# Summary of band gap, ionisation energy and electron affinity for films with (100) faces

Below are the band gap, ionisation energy and electron affinity of 8 films with (100) faces. All values were calculated with PBE0@PBE in GPAW. All structures had first been relaxed with PBE.

\begin{tabular}{lrrrrr}
\hline
crystal & crystal structure & film & band gap (eV) & ionisation energy (eV) & electron affinity (eV) \\
\hline
NaBiSeS(100) & Pmn2\_1 & 8.4 Å & 1.940 & 5.429 & 3.5 \\
Al2BN3(100) & Cmc2\_1 & 13.4 Å & 4.729 & 6.160 & 1.4 \\
YNbO4(100) & P2\_1 & 10.4 Å & 5.465 & 8.357 & 2.9 \\
AlGa4As5(100) & I-4 & 18.2 Å & 1.946 & 5.050 & 3.1 \\
NbSi2BiO8(100) & I-4m2 & 10.3 Å & 4.092 & 7.798 & 3.7 \\
Ga2O3(100) & C2/m & 6.1 Å & 4.457 & 8.801 & 4.3 \\
Ga3As2P(100) & Imm2 & 8.0 Å & 2.506 & 5.847 & 3.3 \\
Al3Ga2As2P3(100) & Imm2 & 4.0 Å & 3.423 & 6.520 & 3.1 \\
\hline
\end{tabular}

Where the ionisation energy was higher, the band gap was usually larger too. One exception was NbSi2BiO8(100): its ionisation energy was higher than that of Al2BN3(100) (7.798 eV against 6.160 eV), yet its band gap was smaller (4.092 eV against 4.729 eV). Ga2O3(100) had the highest ionisation energy, 8.801 eV, and AlGa4As5(100) the lowest, 5.050 eV.